## Computed surface energy, work function and band gap across films that contain tellurium

The calculations used PBE in Quantum ESPRESSO 7.5 and cover 16 films that contain tellurium. For each, the table gives the surface energy, work function and band gap.

| crystal | crystal structure | film | surface energy (J/m²) | work function (eV) | band gap (eV) |
|---|---|---|---|---|---|
| ZrTe(100) | Pnma | 3.7 Å | 1.20 | 4.34 | 0.00 |
| Bi4Te3(11-20) | R-3m | 11.1 Å | 0.41 | 4.24 | 0.00 |
| PtTeSe(11-20) | P3m1 | 5.9 Å | 0.67 | 5.17 | 0.00 |
| TaNbTe8(100) | P422 | 13.3 Å | 0.11 | 4.67 | 0.00 |
| PdTeSe(001) | C2/m | 11.5 Å | 0.36 | 5.07 | 0.00 |
| LaTe(001) | rock salt | 19.5 Å | 0.36 | 2.87 | 0.00 |
| NiPdTeSe(11-20) | P3m1 | 7.9 Å | 0.40 | 4.75 | 0.00 |
| RuTe2(100) | Pnnm | 13.4 Å | 1.28 | 4.49 | 0.00 |
| NbTe4(110) | P4/mcc | 14.0 Å | 0.18 | 4.01 | 0.00 |
| YTe(11-20) | NiAs type | 10.6 Å | 0.71 | 3.05 | 0.00 |
| Ti3Te4(001) | C2/m | 12.4 Å | 0.84 | 4.71 | 0.00 |
| TlMo3Te3(0001) | P6_3/m | 11.5 Å | 0.71 | 4.53 | 0.00 |
| BiSbTe3(100) | Immm | 6.8 Å | 0.18 | 4.52 | 0.00 |
| Pt3Te4(10-11) | R-3m | 6.9 Å | 0.58 | 4.74 | 0.00 |
| CrNiTe2(010) | Imm2 | 11.4 Å | 0.64 | 4.54 | 0.00 |
| GaIn2Te3(100) | Immm | 6.5 Å | 0.33 | 4.57 | 0.00 |

The surface energy is highest for RuTe2(100) and lowest for TaNbTe8(100). For these crystals, knowing the work function says little about the surface energy. TaNbTe8(100) and Ti3Te4(001) match closely in work function (4.67 eV, 4.71 eV) but not in surface energy (0.11 J/m², 0.84 J/m²).